Computed shear modulus and Poisson's ratio across crystals that contain aluminium

Calculated values of shear modulus and Poisson's ratio are given for 10 crystals that contain aluminium. The calculations used PET-MAD-S 1.6 in UPET 0.3.1. Mean atomic masses are taken from the formulae, not from the calculations.

<table>
<tr><th>crystal</th><th>structure</th><th>shear modulus (GPa)</th><th>Poisson's ratio</th><th>mean atomic mass (u)</th></tr>
<tr><td>Hf3AlC</td><td>Cmcm</td><td>87.7</td><td>0.217</td><td>114.89</td></tr>
<tr><td>AlGa5As3P3</td><td>Pm</td><td>44.1</td><td>0.243</td><td>57.77</td></tr>
<tr><td>AlGa4P4N</td><td>Cm</td><td>57.9</td><td>0.237</td><td>44.38</td></tr>
<tr><td>AlIn2SbAs2</td><td>P3m1</td><td>25.4</td><td>0.298</td><td>88.04</td></tr>
<tr><td>AlGa2AsN2</td><td>C222_1</td><td>76.0</td><td>0.260</td><td>44.89</td></tr>
<tr><td>ScAlCu2SeS3</td><td>P1</td><td>20.5</td><td>0.373</td><td>46.77</td></tr>
<tr><td>Ti3NbAl2N2</td><td>P3m1</td><td>114.7</td><td>0.192</td><td>39.81</td></tr>
<tr><td>AlCuRu2</td><td>Heusler</td><td>83.8</td><td>0.323</td><td>73.17</td></tr>
<tr><td>Sc2Al3InN6</td><td>C2/m</td><td>165.8</td><td>0.198</td><td>30.81</td></tr>
<tr><td>AlGa3SbP3</td><td>Pmm2</td><td>43.0</td><td>0.246</td><td>56.35</td></tr>
</table>

Of all the entries, Sc2Al3InN6 has the highest shear modulus, at 165.8 GPa. The lowest shear modulus, 20.5 GPa, is found for ScAlCu2SeS3. Where the Poisson's ratio is higher, the shear modulus is mostly lower. For AlCuRu2 and AlGa5As3P3 the order is different: AlCuRu2 has the higher Poisson's ratio (0.323 versus 0.243), while its shear modulus (83.8 GPa) is higher than that of AlGa5As3P3 (44.1 GPa). The mean shear modulus is 103.6 GPa over the 4 crystals that contain nitrogen and 50.8 GPa over the remainder.